Here we look at 9 crystals of three elements. For each one, the elastic constant C12, elastic constant C11 and density were calculated with SevenNet-0+D3(BJ), using SevenNet.

| crystal | structure | C12 (GPa) | C11 (GPa) | density (g/cm³) |
|---|---|---|---|---|
| Hg2ICl | I4mm | 17 | 15.76 | 7.4 |
| Ga2SeS | P-6m2 | 29 | 73.93 | 4.5 |
| Ga4BiSb3 | P-4m2 | 33 | 68.32 | 6.0 |
| Sb2Te2S | R3m | 33 | 54.44 | 6.1 |
| Sb2TeSe | P3m1 | 35 | 70.24 | 6.4 |
| BaLiF3 | cubic perovskite | 42 | 118.98 | 5.1 |
| ZnGeN2 | R3m | 120 | 265.95 | 5.9 |
| SiCO4 | F-43m | 172 | 248.81 | 2.1 |
| Si5SnN8 | F-43m | 259 | 404.26 | 4.8 |

In most cases, a crystal whose elastic constant C11 is higher has a lower density. Compare ZnGeN2 with Ga2SeS. Although ZnGeN2 has the higher elastic constant C11 of the two (265.95 GPa and 73.93 GPa), its density of 5.9 g/cm³ is higher than the 4.5 g/cm³ of Ga2SeS.